**Calculated minimum direct gap and effective electron mass of crystals of two elements**

This table gives calculated minimum direct gap and effective electron mass for 9 crystals of two elements. The method is PBE, and the program is GPAW. The crystal structures had been relaxed with r2SCAN before these calculations.

```
crystal     structure  minimum direct gap (eV)  electron mass (mₑ)
P2S5             Fdd2                      1.6                0.66
P2O5             Fdd2                      5.7                0.61
BeO          P4_2/mnm                      7.3                0.56
LiCl        rock salt                      6.4                0.46
AlSb      zinc blende                      1.5                0.31
Be2C     antifluorite                      4.1                0.30
Bi2Se3           Pnma                      1.0                0.28
InBr             Cmcm                      1.3                0.23
As2Se3           Pnma                      0.8                0.20
```

The minimum direct gap and the effective electron mass tend to rise together: a larger minimum direct gap usually comes with a larger effective electron mass. The tendency does not hold for LiCl and P2S5. The minimum direct gap of LiCl is larger (6.4 eV against 1.6 eV), but its effective electron mass is smaller (0.46 mₑ against 0.66 mₑ). P2S5 has the largest effective electron mass in the table, 0.66 mₑ, and As2Se3 has the smallest, at 0.20 mₑ.